Calculations with PBE in the unnamed plane-wave code provide the volume per atom and density of 13 crystals of space group P4mm, which are set out in the table below. It should be kept in mind that the mean atomic mass is determined by the formula and is not an outcome of the calculations.

| crystal | volume per atom (Å³) | density (g/cm³) | mean atomic mass (u) |
|---|---|---|---|
| Pt2H5 | 9.3 | 10.1 | 56 |
| Si3O2 | 12.5 | 3.1 | 23 |
| BP2 | 12.9 | 3.1 | 24 |
| KNaBe3 | 19.1 | 1.5 | 18 |
| Si2BBr | 21.9 | 2.8 | 37 |
| BeCd2Se3 | 22.4 | 5.8 | 78 |
| Mg7Se | 23.6 | 2.2 | 31 |
| LiCoCl3 | 24.0 | 2.4 | 34 |
| K3TaO3 | 29.0 | 2.8 | 49 |
| TiPdBr3 | 29.8 | 4.4 | 79 |
| GaBTe3 | 35.8 | 4.3 | 93 |
| Hg3SI | 39.5 | 6.4 | 152 |
| GaBiSe4 | 41.7 | 3.9 | 99 |

Of all the crystals listed, GaBiSe4 shows the largest volume per atom (41.7 Å³), while the smallest volume per atom belongs to Pt2H5 (9.3 Å³). As a rough tendency, rather than a strict rule, the mean atomic mass is higher for those crystals whose volume per atom is larger. An exception can be seen in Mg7Se compared with Pt2H5, since Mg7Se has a larger volume per atom (23.6 Å³ as opposed to 9.3 Å³) but a lower mean atomic mass (31 u as opposed to 56 u). With PBE, the calculated volumes generally exceed measured ones by a small margin, so that the densities are somewhat underestimated.